# Films that contain zinc and their calculated mean nearest-neighbour distance and density of states near the Fermi level

The mean nearest-neighbour distance and density of states near the Fermi level of 12 films that contain zinc were calculated with PBEsol, using VASP, and are collected in the table.

```json
[
  {"crystal": "Zn2Al16In3(100)", "crystal structure": "–", "film": "14 Å, Zn at the surface", "mean nearest-neighbour distance (Å)": 2.767, "DOS within 0.2 eV of the Fermi level (states/eV per atom)": 0.40},
  {"crystal": "Hf3ZnGe2(101)", "crystal structure": "–", "film": "8 Å, Zn at the surface", "mean nearest-neighbour distance (Å)": 2.678, "DOS within 0.2 eV of the Fermi level (states/eV per atom)": 0.49},
  {"crystal": "ZnCuO2(110)", "crystal structure": "Pmma", "film": "5.9 Å", "mean nearest-neighbour distance (Å)": 1.866, "DOS within 0.2 eV of the Fermi level (states/eV per atom)": 0.68},
  {"crystal": "ZnNiTe2(10-10)", "crystal structure": "P-3m1", "film": "11.0 Å", "mean nearest-neighbour distance (Å)": 2.618, "DOS within 0.2 eV of the Fermi level (states/eV per atom)": 0.64},
  {"crystal": "ZnGaNi2(110)", "crystal structure": "P4/mmm", "film": "8.1 Å", "mean nearest-neighbour distance (Å)": 2.419, "DOS within 0.2 eV of the Fermi level (states/eV per atom)": 0.54},
  {"crystal": "ZnNi(110)", "crystal structure": "P4/mmm", "film": "5.7 Å", "mean nearest-neighbour distance (Å)": 2.436, "DOS within 0.2 eV of the Fermi level (states/eV per atom)": 0.51},
  {"crystal": "Rb2BaZn6Sn6(100)", "crystal structure": "–", "film": "7 Å, Rb at the surface", "mean nearest-neighbour distance (Å)": 2.877, "DOS within 0.2 eV of the Fermi level (states/eV per atom)": 0.46},
  {"crystal": "CaMnZn2(100)", "crystal structure": "P4/nmm", "film": "6.1 Å", "mean nearest-neighbour distance (Å)": 2.612, "DOS within 0.2 eV of the Fermi level (states/eV per atom)": 0.98},
  {"crystal": "BaNa2Zn6Sn6(100)", "crystal structure": "–", "film": "7 Å, Na at the surface", "mean nearest-neighbour distance (Å)": 2.839, "DOS within 0.2 eV of the Fermi level (states/eV per atom)": 0.41},
  {"crystal": "ZnRu2Si(110)", "crystal structure": "P4/mmm", "film": "8.2 Å", "mean nearest-neighbour distance (Å)": 2.490, "DOS within 0.2 eV of the Fermi level (states/eV per atom)": 1.03},
  {"crystal": "Mg9Zn6Sn5(0001)", "crystal structure": "–", "film": "13 Å, Zn at the surface", "mean nearest-neighbour distance (Å)": 2.900, "DOS within 0.2 eV of the Fermi level (states/eV per atom)": 0.36},
  {"crystal": "LiZn(111)", "crystal structure": "Fd-3m", "film": "10.5 Å", "mean nearest-neighbour distance (Å)": 2.557, "DOS within 0.2 eV of the Fermi level (states/eV per atom)": 0.50}
]
```

- The data show a tendency for the density of states near the Fermi level to be lower in crystals whose mean nearest-neighbour distance is larger.
- The tendency does not hold for CaMnZn2(100) relative to ZnGaNi2(110): with 2.612 Å against 2.419 Å, CaMnZn2(100) has the larger mean nearest-neighbour distance, but its density of states near the Fermi level of 0.98 states/eV per atom is higher than that of ZnGaNi2(110), 0.54 states/eV per atom.
- ZnNiTe2(10-10) and ZnNi(110) do not follow the tendency either. The mean nearest-neighbour distance of ZnNiTe2(10-10) (2.618 Å) is larger than that of ZnNi(110) (2.436 Å), and the density of states near the Fermi level of ZnNiTe2(10-10) (0.64 states/eV per atom) is nevertheless higher than that of ZnNi(110) (0.51 states/eV per atom).
- ZnNiTe2(10-10) and CaMnZn2(100) have nearly the same mean nearest-neighbour distance (2.618 Å and 2.612 Å), but their density of states near the Fermi level differs clearly: 0.64 states/eV per atom against 0.98 states/eV per atom.